The following table gathers 6 films with (100) faces, together with their work function and density of states near the Fermi level as calculated at the r2SCAN level in VASP 6.6.1. Before these calculations, all structures were relaxed with a different method, PBEsol.

\begin{tabular}{lrrrr}
\hline
crystal & crystal structure & film & work function (eV) & DOS within 0.2 eV of the Fermi level (states/eV per atom) \\
\hline
LaAl3Cu(100) & I4mm & 10.6 Å & 3.97 & 0.46 \\
LaPd2Ge2(100) & I4/mmm & 8.7 Å & 4.00 & 0.58 \\
TaW(100) & C2/m & 11.2 Å & 4.04 & 0.88 \\
SrCu2Sb2(100) & P4/nmm & 9.0 Å & 4.08 & 0.39 \\
Al4Ni3Pt(100) & Cmmm & 11.6 Å & 4.36 & 0.47 \\
NiPdGe(100) & P4/nmm & 5.4 Å & 4.64 & 0.49 \\
\hline
\end{tabular}

The density of states near the Fermi level ranges from 0.39 states/eV per atom for SrCu2Sb2(100) up to 0.88 states/eV per atom for TaW(100). The work function and the density of states near the Fermi level do not appear to be related in any clear way for these crystals.